## Comparing crystals that contain zinc by density, volume per atom, bulk modulus and Young's modulus

Here we look at 17 crystals that contain zinc. For each one, the table gives the density, volume per atom, bulk modulus and Young's modulus as calculated with MACE-MPA-0 using MACE 0.3.16. One caution: a calculation like this cannot show that all of these crystals can be made, and some of them exist only on paper.

```
crystal             density (g/cm³)  volume per atom (Å³)  bulk modulus (GPa)  Young's modulus (GPa)
Zn3Ni3Pb2 (Pmm2)               9.45                 17.28                  57                   27.7
TiTaZnSi (Fmmm)                8.81                 15.18                 170                  137.7
ZnNi2PdSb4 (P2/m)              8.16                 19.73                  90                   96.2
LaCeZn17 (R3m)                 7.31                 16.63                  80                  117.6
SrHfZnCd3Sb4 (Pm)              7.15                 26.85                  46                   38.2
Zn3WN4 (P2_1)                  6.99                 12.95                  96                  101.4
BaZn3Pb2O6 (C2)                6.98                 16.73                  79                   62.3
ZnSnO3 (R-3)                   6.48                 11.89                 151                  105.8
ZnCdHg2S4 (Cm)                 5.87                 25.00                  52                   47.6
MgZn6CdO8 (Imm2)               5.04                 13.53                 105                   77.6
MgZnAl3InO8 (Cm)               4.56                 10.76                 172                  184.9
Ba3ZnP2Te (P4/mmm)             4.28                 36.97                  34                   44.6
MgZn4S5 (Imm2)                 3.56                 20.78                  68                   72.8
Zn3Si2GeP6 (C2)                3.54                 19.94                  82                   98.2
Mg2Zn2TeS3 (Amm2)              3.48                 24.07                  51                   49.8
MgSc4ZnS8 (F-43m)              2.90                 21.48                  71                   71.8
Mg6ZnS7 (I-4m2)                2.27                 22.77                  58                   55.8
```

Among these crystals, Ba3ZnP2Te has the largest volume per atom (36.97 Å³). The smallest value, 10.76 Å³, is found for MgZnAl3InO8. As a general pattern, the volume per atom tends to be smaller where the bulk modulus is higher. Some crystals may not follow it. Not every pair follows it. Compare MgSc4ZnS8 and Zn3Ni3Pb2: the bulk modulus of MgSc4ZnS8 is 71 GPa, that of Zn3Ni3Pb2 is 57 GPa, but for the volume per atom we find 21.48 Å³ for MgSc4ZnS8 and 17.28 Å³ for Zn3Ni3Pb2, so the volume per atom of MgSc4ZnS8 is larger.